Below are the calculated minimum direct gap, refractive index and birefringence of 11 crystals that contain calcium. The calculations used PBEsol as implemented in VASP.

```
crystal           structure  minimum direct gap (eV)  long-wavelength refractive index  birefringence, extraordinary less ordinary index
CaLaAlO4               I4mm                      3.4                             2.078                                              0.03
K2CaF4               I4/mmm                      6.0                             1.419                                              0.01
Ca2NCl                 R-3m                      2.2                             2.178                                             -0.08
Ba2CaWO6               I4/m                      2.9                             2.141                                              0.02
Ca2AuBrO2              R-3m                      2.8                             2.100                                             -0.05
CaSnO3     cubic perovskite                      2.7                             2.045                                              0.00
CaLa2S4               I-42d                      2.0                             2.801                                              0.01
CaMgF4               P4/mmm                      6.3                             1.500                                              0.01
BaCaTiO4               I4mm                      2.0                             2.289                                             -0.05
CaMgFeH6              F-43m                      1.5                             2.331                                              0.00
Ca3AsPO8                R3m                      4.4                             1.847                                              0.02
```

There is a general tendency for a larger minimum direct gap to go with a lower refractive index. The tendency does not hold for Ba2CaWO6 and CaSnO3. Although the minimum direct gap of Ba2CaWO6 is larger (2.9 eV compared with 2.7 eV), its refractive index of 2.141 is higher than the 2.045 of CaSnO3. The largest minimum direct gap in the table belongs to CaMgF4 (6.3 eV), the smallest to CaMgFeH6 (1.5 eV).